This table reports the minimum direct gaps of 8 crystals that contain germanium, calculated with LDA using Quantum ESPRESSO 7.5. Structural relaxation had been carried out separately with PBE, prior to the calculations reported here. Mean atomic masses were obtained from the formulas and are not outputs of the calculations.

| crystal | structure | mean atomic mass (u) | minimum direct gap (eV) |
|---|---|---|---|
| Ge3N4 | P6_3/m | 39 | 1.70 |
| Si2GeO6 | C2 | 25 | 4.59 |
| HfGeO4 | P-4m2 | 53 | 0.93 |
| Hf3GeO8 | P-4m2 | 61 | 0.98 |
| ZnGeO3 | R3c | 37 | 1.30 |
| Ti2PdPtSiGe | Pmm2 | 83 | 0.83 |
| SiGeO4 | P2_1 | 27 | 4.17 |
| Hf5GeN8 | I-4 | 77 | 1.89 |

Moving to entries with a larger minimum direct gap, one usually finds that the mean atomic mass is lower. This does not hold for Hf5GeN8 compared with HfGeO4. With a larger minimum direct gap, 1.89 eV versus 0.93 eV, Hf5GeN8 nonetheless has a higher mean atomic mass, 77 u versus 53 u. Splitting the table into the 3 crystals that contain silicon and the rest gives mean values of minimum direct gap of 3.20 eV and 1.36 eV, respectively.